Calculated band gaps of crystals that contain yttrium

We calculated the band gaps of 6 crystals that contain yttrium with LDA, using PySCF 2.15.1, and list them in the following table. Crystal structures were taken from earlier PBE relaxations. The mean atomic mass is not a calculated result but follows from the chemical formula.

```
crystal              mean atomic mass (u)  band gap (eV)
LaYAl2O6 (R32)                         38          4.568
Y4P2S3 (P-43m)                         57          0.249
Cs2LiYCl6 (Fm-3m)                      57          4.670
CeYCu4Si2Ge2 (P4mm)                    68          0.000
Y4P2Se3 (P-43m)                        73          0.237
YCu (CsCl type)                        76          0.000
```

In most cases, the larger the band gap, the lower the mean atomic mass. The trend does not hold for Cs2LiYCl6 and LaYAl2O6, among others: Cs2LiYCl6 has the larger band gap of the two (4.670 eV against 4.568 eV) but a higher mean atomic mass (57 u against 38 u).